Computed density of states near the Fermi level and work function for films with (010) faces that contain nitrogen

The table below lists the density of states near the Fermi level and work function of 9 films with (010) faces that contain nitrogen, calculated with PBEsol in VASP 6.6.1. The structures themselves were relaxed with PBE, not with the method used for the values.

| crystal | crystal structure | film | DOS within 0.2 eV of the Fermi level (states/eV per atom) | work function (eV) |
|---|---|---|---|---|
| Zr3CN2(010) | Immm | 9.3 Å | 0.24 | 2.62 |
| ZrTi2N3(010) | Immm | 8.8 Å | 0.49 | 2.72 |
| ZrTiNbN3(010) | Imm2 | 8.9 Å | 0.50 | 2.74 |
| ZrTi3N4(010) | C2/m | 7.7 Å | 0.53 | 2.96 |
| Nb3CN2(010) | Immm | 4.4 Å | 0.57 | 3.29 |
| Ti2CrN3(010) | Immm | 8.4 Å | 0.37 | 3.48 |
| Ta3CN2(010) | Amm2 | 18.5 Å | 0.35 | 4.50 |
| Ta2WCN2(010) | Amm2 | 18.4 Å | 0.35 | 4.50 |
| W2MoN3(010) | Cm | 8.6 Å | 0.56 | 4.54 |

The density of states near the Fermi level ranges from 0.24 states/eV per atom for Zr3CN2(010) up to 0.57 states/eV per atom for Nb3CN2(010). In this table, work function and density of states near the Fermi level show no clear relation. For Ta3CN2(010) the work function is 4.50 eV and the density of states near the Fermi level 0.35 states/eV per atom. For W2MoN3(010) these are 4.54 eV and 0.56 states/eV per atom: nearly the same work function, clearly different density of states near the Fermi level.